**Table of formation energy, band gap, mean nearest-neighbour distance and density for crystals that contain tellurium**

Listed here are 8 crystals that contain tellurium together with their formation energy, band gap, mean nearest-neighbour distance and density, as calculated in the unnamed code at the r2SCAN+rVV10 level. Not all of these crystals need be possible to make. Calculations like these do not decide that, and some exist only on paper.

| crystal | structure | formation energy (eV/atom) | band gap (eV) | mean nearest-neighbour distance (Å) | density (g/cm³) |
|---|---|---|---|---|---|
| Bi2TeSe2 | R-3m | -0.3473 | 0.96 | 2.943 | 7.58 |
| Ga3GeBiTe7 | P3m1 | -0.1836 | 0.00 | 2.839 | 6.68 |
| MgCd4Te5 | R3m | -0.6144 | 1.40 | 2.811 | 5.37 |
| La2BeSb2Te | P-6m2 | -0.7804 | 0.84 | 2.751 | 4.75 |
| NbW2MoTe8 | P-6m2 | -0.2429 | 0.00 | 2.742 | 8.37 |
| Hg5TeSe3S | Imm2 | -0.2050 | 0.00 | 2.653 | 7.91 |
| WTeSe | P6_3mc | -0.3202 | 0.94 | 2.601 | 9.40 |
| W2Mo2TeSe7 | Cm | -0.6154 | 1.00 | 2.542 | 8.05 |

As a rule, though not always, a larger band gap comes with a lower formation energy. Bi2TeSe2 and La2BeSb2Te run against this trend. The band gap of Bi2TeSe2 is larger (0.96 eV versus 0.84 eV), while its formation energy is higher (-0.3473 eV/atom versus -0.7804 eV/atom).